### Table of formation energy and mean nearest-neighbour distance for crystals that contain antimony

Here are 9 crystals that contain antimony. For each I give the formation energy and mean nearest-neighbour distance as I calculated them at the SevenNet-0 level with SevenNet.

| crystal | formation energy (eV/atom) | mean nearest-neighbour distance (Å) |
|---|---|---|
| NaLiSb2F12 (R-3m) | -2.5000 | 1.950 |
| Si2SbAs3O14 (P3) | -1.5450 | 1.740 |
| SbAsO4 (Pnna) | -1.2774 | 1.923 |
| Al2SbP (Ima2) | -0.3452 | 2.451 |
| In6SbAsP4 (C222) | -0.1789 | 2.620 |
| Mo3Sb7 (Im-3m) | -0.0759 | 2.822 |
| Al3Ga5Sb4AsN3 (P3m1) | -0.0555 | 2.252 |
| SnSb (rock salt) | -0.0102 | 3.102 |
| MnCuSb (I-4m2) | 0.0691 | 2.644 |

There is a loose tendency for crystals with a larger mean nearest-neighbour distance to have a higher formation energy too. An exception I noticed is In6SbAsP4: its mean nearest-neighbour distance of 2.620 Å is above the 2.252 Å of Al3Ga5Sb4AsN3, but its formation energy, -0.1789 eV/atom, is lower than the -0.0555 eV/atom I get for Al3Ga5Sb4AsN3. NaLiSb2F12 and SbAsO4 have nearly the same mean nearest-neighbour distance (1.950 Å and 1.923 Å), but their formation energies differ clearly: -2.5000 eV/atom and -1.2774 eV/atom.